### Density of states near the Fermi level and Fermi velocity for a set of crystals that contain silicon

Table entries give the density of states near the Fermi level and Fermi velocity for 11 crystals that contain silicon. These values come from PBE calculations carried out in SIESTA. Structural relaxation preceded these calculations and was done with PBEsol. The column of mean atomic masses is derived from the formula, not from the calculations.

```json
[
  {"crystal": "Si3C", "structure": "P3m1", "DOS within 0.2 eV of the Fermi level (states/eV per atom)": 0.243, "mean Fermi velocity (×10⁵ m/s)": 5.58, "mean atomic mass (u)": 24.1},
  {"crystal": "TiSi", "structure": "rock salt", "DOS within 0.2 eV of the Fermi level (states/eV per atom)": 0.291, "mean Fermi velocity (×10⁵ m/s)": 3.50, "mean atomic mass (u)": 38.0},
  {"crystal": "CoSi2", "structure": "fluorite", "DOS within 0.2 eV of the Fermi level (states/eV per atom)": 0.344, "mean Fermi velocity (×10⁵ m/s)": 7.44, "mean atomic mass (u)": 38.4},
  {"crystal": "NbVSi2", "structure": "Pmmm", "DOS within 0.2 eV of the Fermi level (states/eV per atom)": 0.640, "mean Fermi velocity (×10⁵ m/s)": 4.96, "mean atomic mass (u)": 50.0},
  {"crystal": "TiPdSi2", "structure": "Pmmm", "DOS within 0.2 eV of the Fermi level (states/eV per atom)": 0.464, "mean Fermi velocity (×10⁵ m/s)": 4.58, "mean atomic mass (u)": 52.6},
  {"crystal": "TaSiC2", "structure": "P3m1", "DOS within 0.2 eV of the Fermi level (states/eV per atom)": 0.482, "mean Fermi velocity (×10⁵ m/s)": 3.35, "mean atomic mass (u)": 58.3},
  {"crystal": "NiPdSiGe", "structure": "Pmm2", "DOS within 0.2 eV of the Fermi level (states/eV per atom)": 0.298, "mean Fermi velocity (×10⁵ m/s)": 6.25, "mean atomic mass (u)": 66.5},
  {"crystal": "HfTiSi2", "structure": "Cmmm", "DOS within 0.2 eV of the Fermi level (states/eV per atom)": 0.487, "mean Fermi velocity (×10⁵ m/s)": 4.09, "mean atomic mass (u)": 70.6},
  {"crystal": "MnRu2Si", "structure": "Heusler", "DOS within 0.2 eV of the Fermi level (states/eV per atom)": 0.568, "mean Fermi velocity (×10⁵ m/s)": 3.05, "mean atomic mass (u)": 71.3},
  {"crystal": "Mo2SiGe", "structure": "Heusler", "DOS within 0.2 eV of the Fermi level (states/eV per atom)": 1.138, "mean Fermi velocity (×10⁵ m/s)": 4.42, "mean atomic mass (u)": 73.2},
  {"crystal": "MnW2Si", "structure": "Heusler", "DOS within 0.2 eV of the Fermi level (states/eV per atom)": 0.957, "mean Fermi velocity (×10⁵ m/s)": 3.71, "mean atomic mass (u)": 112.7}
]
```

The mean atomic mass and the density of states near the Fermi level tend to increase together. The tendency does not hold for NiPdSiGe and NbVSi2: NiPdSiGe has the higher mean atomic mass, 66.5 u against 50.0 u, but a lower density of states near the Fermi level, 0.298 states/eV per atom against 0.640 states/eV per atom. The density of states near the Fermi level ranges from 0.243 states/eV per atom for Si3C to 1.138 states/eV per atom for Mo2SiGe.